This exercise uses 17 crystals of three elements. Their maximum atomic spin moments come from calculations with PBE in VASP 6.6.1. All structures were first relaxed. This was done with LDA. The mean atomic mass needs no calculation of the crystal. The formula is enough.

| crystal | max. spin moment of an atom (μB) | mean atomic mass (u) |
|---|---|---|
| Zn3CuO4 (C2/m) | 0.56 | 40 |
| Ti3V3C4 (P3m1) | 0.65 | 34 |
| TaMnGe4 (C2/m) | 1.24 | 88 |
| GaInCo4 (P-6m2) | 1.31 | 70 |
| CdNiO2 (P3m1) | 1.51 | 51 |
| MnFeGe2 (P6/mmm) | 1.66 | 64 |
| SrCoO2 (P3_121) | 2.38 | 45 |
| Fe2SeO (I-4m2) | 2.73 | 52 |
| MnFe5Se6 (P-3m1) | 2.75 | 67 |
| MnAuSb (P4/nmm) | 3.00 | 125 |
| Mn2FePt3 (Cmmm) | 3.09 | 125 |
| MnCo2O4 (spinel) | 3.92 | 34 |
| MnZnTe2 (R3m) | 4.17 | 94 |
| Ti2MnO4 (F-43m) | 4.19 | 31 |
| MnCdO2 (P3m1) | 4.22 | 50 |
| RbMnF3 (cubic perovskite) | 4.46 | 39 |
| Mn2P2O7 (C2/m) | 4.51 | 26 |

The maximum atomic spin moment ranges from 0.56 μB for Zn3CuO4 to 4.51 μB for Mn2P2O7. In this table, knowing the mean atomic mass does not tell us much about the maximum atomic spin moment. The mean atomic mass of CdNiO2 is 51 u, close to the 50 u of MnCdO2. The maximum atomic spin moment, however, is 1.51 μB for CdNiO2 and 4.22 μB for MnCdO2.